Computed mean nearest-neighbour distance and minimum optical phonon frequency for crystals of space group P-6m2

The table below collects the mean nearest-neighbour distance and minimum optical phonon frequency for 8 crystals of space group P-6m2, computed with PBE in VASP. Keep in mind that the mean atomic mass is not an output of the calculations, because the formula fixes it.

| crystal | mean atomic mass (u) | mean nearest-neighbour distance (Å) | min. optical phonon at Γ (cm⁻¹) |
|---|---|---|---|
| WMoSb2 | 130.83 | 2.7443 | 137.8 |
| La2CdP2Te | 96.63 | 2.7358 | 34.2 |
| AlSi3 | 27.81 | 2.7264 | -41.7 |
| RhRu3 | 101.53 | 2.6500 | 122.8 |
| Cu2TeSe | 83.42 | 2.6409 | 78.3 |
| La2ZnP2Te | 88.79 | 2.6397 | 36.1 |
| Lu2BeP2S | 75.49 | 2.3677 | 12.4 |
| MgAl2SiO6 | 20.23 | 1.8022 | -140.1 |

If we look down the mean nearest-neighbour distance column, WMoSb2 has the largest mean nearest-neighbour distance, 2.7443 Å, while MgAl2SiO6 has the smallest mean nearest-neighbour distance, 1.8022 Å. On the whole, mean atomic mass and mean nearest-neighbour distance go up together, in the sense that crystals whose mean atomic mass is higher mostly have a larger mean nearest-neighbour distance. Not every pair fits. With 88.79 u, La2ZnP2Te has a higher mean atomic mass than AlSi3 (27.81 u), and still its mean nearest-neighbour distance of 2.6397 Å is smaller than that of AlSi3, 2.7264 Å.

So look at the table of phonon frequencies here. Whenever you see a negative number, read it as an imaginary frequency. That tells us the structure isn't stable in this form.